# Table of electron affinity and ionisation energy for films that contain germanium

The table below lists the electron affinity and ionisation energy of 9 films that contain germanium, all calculated with r2SCAN in VASP. The geometries used here were relaxed with PBE first.

| crystal | crystal structure | film | electron affinity (eV) | ionisation energy (eV) |
|---|---|---|---|---|
| GeO2(001) | – | 9 Å, O at the surface | 6.1 | 8.4 |
| SiGeO4(001) | P2/c | 9.3 Å | 4.1 | 7.9 |
| HfGeO4(001) | I4_1/a | 5.3 Å | 4.0 | 7.8 |
| CoIrSiGe(100) | P2_1 | 4.6 Å | 4.8 | 4.9 |
| GeTe(11-20) | R3m | 4.2 Å | 4.1 | 4.7 |
| SiGe5(100) | Imm2 | 8.1 Å, H-capped | 3.4 | 4.7 |
| SiGe(110) | zinc blende | 15.8 Å, H-capped | 3.5 | 4.6 |
| Ge4H(0001) | – | 13 Å, H-capped, H at the surface | 4.2 | 4.4 |
| Ge3C(11-20) | R3m | 7.3 Å | 4.3 | 4.4 |

Sorting by electron affinity tells little about ionisation energy. The two look unrelated in this set. For the 3 crystals that contain oxygen, the ionisation energy averages 8.0 eV. The others average 4.6 eV.